### Results for point defects in crystals that contain gallium: distance to the site's neighbours, change in volume per atom and density of states near the Fermi level

Calculated values of distance to the site's neighbours, change in volume per atom and density of states near the Fermi level are given below for 7 point defects in crystals that contain gallium. All were obtained with LDA in VASP 6.6.1.

```
crystal,crystal structure,defect,mean distance to neighbours (Å),change in volume (%),DOS within 0.4 eV of the Fermi level (states/eV per atom)
Ga4AsN3,P3m1,"Si-doped, cell of 32 atoms",2.2913,-1.09,0.103
GaIn5As3N3,P31m,20% Ge,2.4224,-1.17,0.178
GaInSbAs,R3m,"Sn-doped, cell of 28 atoms",2.6567,0.70,0.144
GaInBi2,R3m,7.14% Se,2.6705,-0.90,0.168
MnGaPt,P6_3/mmc,16.7% Ti,2.7784,0.95,0.610
Ga2InSbAs2,P3m1,12.5% Te,2.7868,2.97,0.133
BaMg14Ga,Amm2,1.79% Sn,3.1911,-0.10,0.478
```

A general tendency is seen: as the distance to the site's neighbours becomes larger, the change in volume per atom mostly becomes larger too. One departure from this is found for BaMg14Ga with 1.79% Sn compared with MnGaPt with 16.7% Ti. The distance to the site's neighbours is larger for BaMg14Ga with 1.79% Sn (3.1911 Å against 2.7784 Å), but the change in volume per atom is smaller (−0.10 % against 0.95 %). MnGaPt with 16.7% Ti and Ga2InSbAs2 with 12.5% Te have nearly the same distance to the site's neighbours (2.7784 Å and 2.7868 Å) but clearly different values of the change in volume per atom (0.95 % and 2.97 %).